### Table of formation energy, density and mean nearest-neighbour distance for crystals that contain niobium

Using VASP with r2SCAN+D3(BJ), we calculated the formation energy, density and mean nearest-neighbour distance of 10 crystals that contain niobium. Here are the numbers. The mean atomic mass needs no calculation of this kind, since the formula fixes it.

<table>
<tr><th>crystal</th><th>formation energy (eV/atom)</th><th>mean atomic mass (u)</th><th>density (g/cm³)</th><th>mean nearest-neighbour distance (Å)</th></tr>
<tr><td>NbS2 (R3m)</td><td>-1.2692</td><td>52.3</td><td>4.5</td><td>2.4696</td></tr>
<tr><td>ZrHfNb2Se8 (P2/m)</td><td>-1.2235</td><td>90.6</td><td>6.4</td><td>2.6200</td></tr>
<tr><td>Hf3NbS8 (P2/m)</td><td>-1.7012</td><td>73.7</td><td>5.7</td><td>2.5107</td></tr>
<tr><td>NbMo3S8 (Imm2)</td><td>-1.1004</td><td>53.1</td><td>4.9</td><td>2.4098</td></tr>
<tr><td>NbW2MoS8 (Pmm2)</td><td>-1.0637</td><td>67.8</td><td>6.2</td><td>2.4116</td></tr>
<tr><td>NbMo3Se3S5 (P3m1)</td><td>-0.9715</td><td>64.8</td><td>5.6</td><td>2.4601</td></tr>
<tr><td>NbW3Se4S4 (Pm)</td><td>-0.8735</td><td>90.7</td><td>7.7</td><td>2.4505</td></tr>
<tr><td>NbMoSe4 (Cm)</td><td>-0.8599</td><td>84.1</td><td>6.7</td><td>2.5455</td></tr>
<tr><td>NbW3S8 (Pm)</td><td>-0.8789</td><td>75.1</td><td>6.7</td><td>2.4173</td></tr>
<tr><td>NbReTe2S2 (Pmn2_1)</td><td>-0.5844</td><td>99.7</td><td>7.4</td><td>2.5256</td></tr>
</table>

Crystals with a higher formation energy tend to have a higher density as well, though not in every case. For NbMo3Se3S5 against ZrHfNb2Se8 it works the other way: the higher formation energy belongs to NbMo3Se3S5 (-0.9715 eV/atom against -1.2235 eV/atom), but the density of NbMo3Se3S5 is lower (5.6 g/cm³ against 6.4 g/cm³). We see this again when comparing NbMo3S8 with Hf3NbS8. The formation energy is -1.1004 eV/atom for NbMo3S8 and -1.7012 eV/atom for Hf3NbS8, and the density is 4.9 g/cm³ and 5.7 g/cm³ respectively, so NbMo3S8 combines the higher formation energy with the lower density of the two. For the formation energy, the range runs from -1.7012 eV/atom for Hf3NbS8 up to -0.5844 eV/atom for NbReTe2S2.